**Density, lattice parameter a and c/a ratio in a set of crystals with the hcp structure**

The following table gives calculated values for the density, lattice parameter a and c/a ratio of 15 crystals with the hcp structure. All values come from PBE calculations performed in the unnamed plane-wave code.

| crystal | density (g/cm³) | a (Å) | c/a |
|---|---|---|---|
| Y | 4.49 | 3.656 | 1.553 |
| Sc | 3.03 | 3.319 | 1.556 |
| Lu | 9.99 | 3.507 | 1.557 |
| Be | 1.89 | 2.265 | 1.572 |
| Ru | 12.19 | 2.722 | 1.576 |
| Os | 22.13 | 2.755 | 1.577 |
| Ti | 4.57 | 2.939 | 1.582 |
| Hf | 13.15 | 3.204 | 1.582 |
| Gd | 7.77 | 3.648 | 1.599 |
| Zr | 6.47 | 3.231 | 1.601 |
| Re | 20.68 | 2.775 | 1.615 |
| Co | 9.01 | 2.494 | 1.617 |
| Tm | 8.07 | 3.668 | 1.627 |
| Mg | 1.76 | 3.186 | 1.639 |
| Cd | 8.14 | 3.016 | 1.930 |

No clear relation between the density and the lattice parameter a appears in this table.